**Calculated density of states near the Fermi level and mean nearest-neighbour distance of films with (010) faces**

For 8 films with (010) faces, I ran PBE calculations in the unnamed plane-wave code and collected the density of states near the Fermi level and mean nearest-neighbour distance in the table below.

```
crystal         crystal structure    film  DOS within 0.2 eV of the Fermi level (states/eV per atom)  mean nearest-neighbour distance (Å)
W2Si3Ge(010)                 Amm2   6.9 Å                                                      0.646                               2.5433
Zr3TiN2(010)                 Amm2   3.8 Å                                                      0.912                               2.1503
Mn2WB4(010)                  Immm   4.6 Å                                                      0.606                               1.9479
CuSn4(010)                   Ccce  12.1 Å                                                      0.443                               2.7698
ZrWSi2Ge2(010)               Amm2   4.8 Å                                                      0.681                               2.5727
Ni3RuN(010)                  C2/m   5.9 Å                                                      1.288                               1.8336
PdPtSiGe(010)              P2_1/m   3.6 Å                                                      0.661                               2.4359
IrMoO5(010)                  Amm2   9.8 Å                                                      0.314                               1.8807
```

In this table the mean nearest-neighbour distance and the density of states near the Fermi level show no clear relation.